**Worked example: substitution energy, change in volume per atom and maximum gap near the Fermi level of chlorine-doped crystals that contain oxygen**

The table below lists the substitution energy, change in volume per atom and maximum gap near the Fermi level of 9 chlorine-doped crystals that contain oxygen, all calculated with PBE in the unnamed plane-wave code.

| crystal | crystal structure | defect | substitution energy (eV) | change in volume (%) | max. gap near the Fermi level (eV) |
|---|---|---|---|---|---|
| SrSnO3 | Imma | Cl-doped, cell of 40 atoms | 2.89 | 4.689 | 1.2 |
| Ba2TiSnO6 | Pmm2 | Cl-doped, cell of 40 atoms | 2.98 | 4.059 | 1.3 |
| SrAg4PbO4 | C2 | Cl-doped, cell of 30 atoms | 1.30 | 5.762 | 1.5 |
| SiGeO4 | Cmmm | Cl-doped, cell of 24 atoms | 6.78 | 9.770 | 1.8 |
| BaTiO3 | Cmm2 | Cl-doped, +2.4% biaxial strain in the (110) plane, cell of 30 atoms | 3.04 | 2.493 | 2.0 |
| Ba2SrZr2SnO9 | Cmmm | Cl-doped, cell of 30 atoms | 3.84 | 8.168 | 2.3 |
| Sc2GaInO6 | Cm | Cl-doped, cell of 30 atoms | 3.02 | 7.865 | 2.4 |
| ZnSiO3 | C2/m | Cl-doped, cell of 30 atoms | 4.38 | 5.103 | 2.5 |
| Ba2ZrSnO6 | Fm-3m | Cl-doped, cell of 40 atoms | 4.97 | 4.834 | 3.0 |

At one end of the range of substitution energies stands Cl-doped SiGeO4, with 6.78 eV. At the other end is Cl-doped SrAg4PbO4, with 1.30 eV. Crystals with a larger maximum gap near the Fermi level tend, on the whole, to have a higher substitution energy as well. This does not hold for every pair. Although the maximum gap near the Fermi level of Cl-doped Sc2GaInO6 (2.4 eV) is larger than that of Cl-doped SiGeO4 (1.8 eV), the substitution energy of Cl-doped Sc2GaInO6 is lower: 3.02 eV against 6.78 eV. Averaged over the 3 crystals that contain strontium, the substitution energy comes to 2.68 eV, compared with 4.20 eV for the rest. All defects are taken as neutral, with energies referred to atoms exchanged with the pure elements.